Calculated elastic constant C13, elastic constant C11 and longitudinal speed of sound for crystals of three elements

The table lists 14 crystals of three elements. For each, it gives the elastic constant C13, elastic constant C11 and longitudinal speed of sound. All values were calculated with SevenNet-l3i5+D3(BJ) in SevenNet 0.13.0.

| crystal | structure | C13 (GPa) | C11 (GPa) | longitudinal speed of sound (km/s) |
|---|---|---|---|---|
| Si4GeC5 | R3m | 90 | 401 | 9.999 |
| Si4SnC5 | R3m | 103 | 389 | 9.312 |
| ZnSiN2 | R3m | 110 | 338 | 8.033 |
| Zr2GeO6 | P-3m1 | 211 | 314 | 7.306 |
| Ti2Si3C5 | R3m | 99 | 285 | 8.003 |
| Li8GeO6 | R-3 | 51 | 192 | 7.854 |
| GaInS3 | R32 | 53 | 132 | 4.953 |
| GaInP2 | P3m1 | 38 | 105 | 4.875 |
| MgHgS2 | P3m1 | 39 | 75 | 3.858 |
| CaMg2Sb2 | P-3m1 | 28 | 74 | 4.202 |
| Na3LiS4 | P-3m1 | 15 | 56 | 4.606 |
| Li2BiCl5 | I4/m | 8 | 40 | 3.203 |
| Na5Cl4F | I4/mmm | 11 | 39 | 4.532 |
| Rb3Mo2Cl9 | P6_3/mmc | 8 | 29 | 2.730 |

The longitudinal speed of sound tends to follow the elastic constant C11. Crystals whose elastic constant C11 is higher mostly have a longitudinal speed of sound that is higher. Not every pair fits. MgHgS2 has the higher elastic constant C11, 75 GPa compared with 56 GPa for Na3LiS4. Its longitudinal speed of sound, 3.858 km/s, is lower than the 4.606 km/s of Na3LiS4. Si4GeC5 has the highest longitudinal speed of sound in the table, at 9.999 km/s. Rb3Mo2Cl9 has the lowest, at 2.730 km/s.